Computed density and volume per atom for crystals that contain selenium

For 12 crystals that contain selenium, the density and volume per atom given below were obtained from r2SCAN calculations carried out in VASP. The mean atomic mass is included for reference. It is derived from the formula rather than from the calculations. Calculations of this kind do not show whether all of these crystals can be made, and some of them exist only on paper.

\begin{tabular}{lrrr}
\hline
crystal & mean atomic mass (u) & density (g/cm³) & volume per atom (Å³) \\
\hline
CdSeO4 (Pmn2\_1) & 43 & 5.192 & 13.6 \\
Mg3Zn3Se4O2 (R32) & 51 & 4.369 & 19.5 \\
Sr2PtSeO6 (C2/m) & 55 & 6.032 & 15.0 \\
Mg3ZnSe4 (P3m1) & 57 & 3.724 & 25.3 \\
TiSe2 (P4\_2/nmc) & 69 & 5.315 & 21.4 \\
Be3Pb3Se4S2 (P4mm) & 86 & 6.059 & 23.5 \\
Cd3Se2S (P3m1) & 88 & 5.260 & 27.7 \\
Sn2TeSe (Cm) & 111 & 6.024 & 30.6 \\
CdHg3SeS3 (Amm2) & 111 & 6.878 & 26.8 \\
ZnCd3HgTe4Se (C222) & 119 & 6.082 & 32.6 \\
Hg3SeS2 (P3m1) & 124 & 7.547 & 27.3 \\
Hg4Te2SeS (Pmm2) & 146 & 7.668 & 31.6 \\
\hline
\end{tabular}

Volume per atom and mean atomic mass are positively correlated in this set: crystals whose volume per atom is larger mostly have a higher mean atomic mass. This does not apply to every pair. Sn2TeSe has a larger volume per atom than Hg3SeS2 (30.6 Å³ and 27.3 Å³) and nevertheless a lower mean atomic mass (111 u and 124 u). Averaged over the 3 crystals that contain oxygen, the volume per atom is 16.0 Å³. For the remaining crystals the mean is 27.4 Å³. Among these crystals, ZnCd3HgTe4Se has the largest volume per atom (32.6 Å³) and CdSeO4 the smallest volume per atom (13.6 Å³).